# Crystals with the rutile structure and their calculated minimum direct gap and lattice parameter c

The table below lists the minimum direct gap and lattice parameter c of 11 crystals with the rutile structure, as calculated with WC in SIESTA 5.4.2.

| crystal | minimum direct gap (eV) | c (Å) |
|---|---|---|
| MgF2 | 6.7 | 3.1050 |
| SiO2 | 5.2 | 2.6887 |
| MgH2 | 4.4 | 3.0454 |
| ZnF2 | 3.9 | 3.1606 |
| HfO2 | 3.8 | 3.2129 |
| ZrO2 | 3.5 | 3.2545 |
| CdF2 | 2.8 | 3.5244 |
| TiO2 | 1.8 | 2.9520 |
| NiF2 | 1.2 | 3.0572 |
| GeO2 | 0.9 | 2.9253 |
| SnO2 | 0.3 | 3.2670 |

For these crystals, knowing the lattice parameter c tells us little about the minimum direct gap. Consider the series SiO2 2.6887 Å, GeO2 2.9253 Å, SnO2 3.2670 Å. Only one element is exchanged, moving down a group, and the lattice parameter c increases with every step.